Band gap, density, lattice parameter a and formation energy of crystals of space group I-4

Below are the band gap, density, lattice parameter a and formation energy of 6 crystals of space group I-4. They come from rSCAN calculations in GPAW 26.7.0.

| crystal | band gap (eV) | density (g/cm³) | a (Å) | formation energy (eV/atom) |
|---|---|---|---|---|
| ZnAlGaSiAs4 | 1.595 | 4.58 | 5.64 | -0.413 |
| AlGaSe5 | 1.942 | 4.62 | 7.42 | -0.568 |
| AlGaTe5 | 1.496 | 5.30 | 8.17 | -0.354 |
| LaScNb2O8 | 3.982 | 5.55 | 5.20 | -3.366 |
| LaScTaNbO8 | 4.033 | 6.53 | 5.21 | -3.390 |
| LaScTa2O8 | 4.299 | 7.50 | 5.21 | -3.413 |

The density largely follows the band gap. Crystals with a larger band gap mostly show a higher density. ZnAlGaSiAs4 and AlGaTe5 go against this trend. The band gap of ZnAlGaSiAs4 is larger (1.595 eV against 1.496 eV). Yet its density is lower: 4.58 g/cm³ against 5.30 g/cm³.

The density is highest for LaScTa2O8, at 7.50 g/cm³, and lowest for ZnAlGaSiAs4, at 4.58 g/cm³. The 3 crystals that contain lanthanum have a mean density of 6.53 g/cm³. The others have a mean of 4.83 g/cm³.